**Gap between filled and empty levels and maximum atomic spin moment for a set of antimony-doped crystals**

Listed below are the gap between filled and empty levels and maximum atomic spin moment of 8 antimony-doped crystals, as calculated in Quantum ESPRESSO 7.5 with PBE.

```
crystal  crystal structure                                                              defect  gap between filled and empty levels (eV)  max. spin moment of an atom (μB)
Mn2CrO6                  –                                   Sb-doped, sheet, cell of 36 atoms                                      0.00                              2.56
SrCrO2              P4/mmm                                          Sb-doped, cell of 32 atoms                                      0.00                              2.63
Si3GeO8               Immm                                          Sb-doped, cell of 48 atoms                                      0.00                              0.16
CdSnF6                 R-3  Sb-doped, +3% biaxial strain in the (0001) plane, cell of 32 atoms                                      0.00                              0.14
ZrO2              P4_2/nmc                                          Sb-doped, cell of 24 atoms                                      0.24                              0.14
ZrHfO4               P-4m2                                          Sb-doped, cell of 24 atoms                                      0.25                              0.14
Si2GeN4                 Pm                                          Sb-doped, cell of 28 atoms                                      0.26                              0.19
Li4TiO4               Cmcm                                          Sb-doped, cell of 36 atoms                                      0.39                              0.21
```

For the crystals considered here, the maximum atomic spin moment and the gap between filled and empty levels vary largely independently of each other.